Listed here are 14 point defects in crystals that contain selenium with their defect formation energy and maximum shift of a host atom, as calculated with PET-OMAD-S in UPET.

| crystal | crystal structure | defect | defect formation energy (eV) | max. shift of a host atom (Å) |
|---|---|---|---|---|
| AlInSe3 | R3c | Al vacancy, cell of 29 atoms | 3.83 | 0.37 |
| Ga2Cu2Se3S | C2 | Ga vacancy, cell of 31 atoms | 2.45 | 0.22 |
| Pb2SeS | R-3m | Se vacancy, cell of 27 atoms | 2.24 | 0.15 |
| Pb5SeS4 | R-3m | S vacancy (site 1 of 2), cell of 29 atoms | 2.09 | 0.11 |
| Pb3Se2S | Immm | Se-on-Pb antisite (site 2 of 2), cell of 30 atoms | 1.96 | 0.41 |
| Pb4TeSeS2 | C2/m | Te vacancy, cell of 31 atoms | 1.93 | 0.30 |
| Cd3SeS2 | P3m1 | Cd interstitial, cell of 37 atoms | 1.90 | 0.16 |
| Ir3Te4Se4 | P-1 | Te-on-Ir antisite (site 1 of 3), cell of 33 atoms | 1.74 | 0.55 |
| ZnCu2SiSe4 | I-4 | Cu-on-Si antisite, cell of 32 atoms | 1.41 | 0.09 |
| BiSb3Te5Se | – | Sb vacancy (site 2 of 3), sheet, cell of 19 atoms | 1.38 | 1.78 |
| MgZn3Se2S2 | P3m1 | Zn-on-Mg antisite, cell of 32 atoms | 1.20 | 0.09 |
| LiAsSe2 | C2/m | Se vacancy (6-fold site), cell of 31 atoms | 1.17 | 0.45 |
| MgAlGaSe4 | I-4 | Ga-on-Al antisite, cell of 35 atoms | 0.63 | 0.03 |
| CdHgTeSe | R3m | Se-on-Te antisite, cell of 28 atoms | −0.25 | 0.14 |

No crystal here exceeds the maximum shift of a host atom of the Sb vacancy in BiSb3Te5Se, which is 1.78 Å, and none falls below that of the Ga-on-Al antisite in MgAlGaSe4, which is 0.03 Å. I find no clear connection between defect formation energy and maximum shift of a host atom among these crystals. I compared the 4 crystals that contain tellurium with the remainder. Their mean maximum shift of a host atom is 0.69 Å, that of the others 0.21 Å.

I treat the defects as neutral and take their energies for atoms exchanged with the pure elements.